# Computed density and band gap for a set of crystals that contain indium

This memo collects calculated density and band gap for 14 crystals that contain indium. The calculations were run with LAK in VASP 6.6.1.

| crystal | density (g/cm³) | band gap (eV) |
|---|---|---|
| Al3InAs2P2 (Pm) | 3.599 | 2.23 |
| Ga2InB2P5 (I-4m2) | 3.975 | 1.11 |
| Al2In2Sb3As (Amm2) | 4.691 | 0.36 |
| AlGaIn2As4 (P3m1) | 4.850 | 0.52 |
| In2AsP (P3m1) | 4.914 | 0.73 |
| In3As2P (P3m1) | 5.037 | 0.53 |
| GaIn3As3P (Pmm2) | 5.046 | 0.55 |
| In4SbAs3 (P-43m) | 5.266 | 0.00 |
| AlIn4As2N3 (R3m) | 5.712 | 0.00 |
| In2AsN (P-4m2) | 5.932 | 0.00 |
| V2InC (P6_3/mmc) | 6.913 | 0.00 |
| GaInN2 (P4/mmm) | 7.677 | 0.00 |
| Nb2InC (P6_3/mmc) | 7.916 | 0.00 |
| Ta2InC (P6_3/mmc) | 12.664 | 0.00 |

The density and the band gap mostly move in opposite directions. A crystal with a higher density usually has a smaller band gap. One exception: GaIn3As3P has a higher density than Al2In2Sb3As (5.046 g/cm³ against 4.691 g/cm³), while the band gap of GaIn3As3P is larger (0.55 eV against 0.36 eV). The density ranges from 3.599 g/cm³ for Al3InAs2P2 to 12.664 g/cm³ for Ta2InC.